**Crystals of space group P6/mmm: formation energy, volume per atom and Fermi velocity**

Below are the formation energy, volume per atom and Fermi velocity of 6 crystals of space group P6/mmm. They were calculated, not measured. The method was rSCAN, and the program was GPAW 26.7.0. The mean atomic mass is not a result of the calculations. It follows from the formula.

| crystal | formation energy (eV/atom) | volume per atom (Å³) | mean atomic mass (u) | mean Fermi velocity (×10⁵ m/s) |
|---|---|---|---|---|
| LaCu2 | -0.20 | 20.7 | 88.7 | 5.58 |
| TiCu2 | -0.10 | 13.0 | 58.3 | 4.28 |
| TaCu2 | 0.04 | 13.5 | 102.7 | 5.44 |
| Li2La | 0.10 | 27.2 | 50.9 | 3.79 |
| Cu2Mo | 0.27 | 12.8 | 74.3 | 3.02 |
| Cu2W | 0.41 | 12.9 | 103.6 | 2.86 |

Sorted by Fermi velocity, the table starts with Cu2W at 2.86 ×10⁵ m/s. It ends with LaCu2 at 5.58 ×10⁵ m/s. In most pairs of crystals, the one with the higher formation energy has the lower Fermi velocity. Compare TaCu2 with TiCu2. TaCu2 has the higher formation energy of the two, 0.04 eV/atom against -0.10 eV/atom. Its Fermi velocity is still higher, 5.44 ×10⁵ m/s against 4.28 ×10⁵ m/s. This pair is an exception.